Below are 8 crystals with the rock-salt structure with their band gaps. The values come from r2SCAN0 calculations in VASP. The mean atomic mass is fixed by the formula and is not an output of the calculations.

```
crystal	mean atomic mass (u)	band gap (eV)
BaTe	132.5	3.20
AgBr	93.9	3.07
KI	83.0	6.00
CaSe	59.5	4.00
KBr	59.5	6.67
NaCl	29.2	7.75
KF	29.0	9.41
CaO	28.0	6.42
```

Crystals with a larger band gap mostly have a lower mean atomic mass. Compare NaCl with CaO: the band gap is 7.75 eV and 6.42 eV respectively, so NaCl has the larger band gap, yet its mean atomic mass is higher (29.2 u against 28.0 u). The extremes of band gap are KF with 9.41 eV and AgBr with 3.07 eV.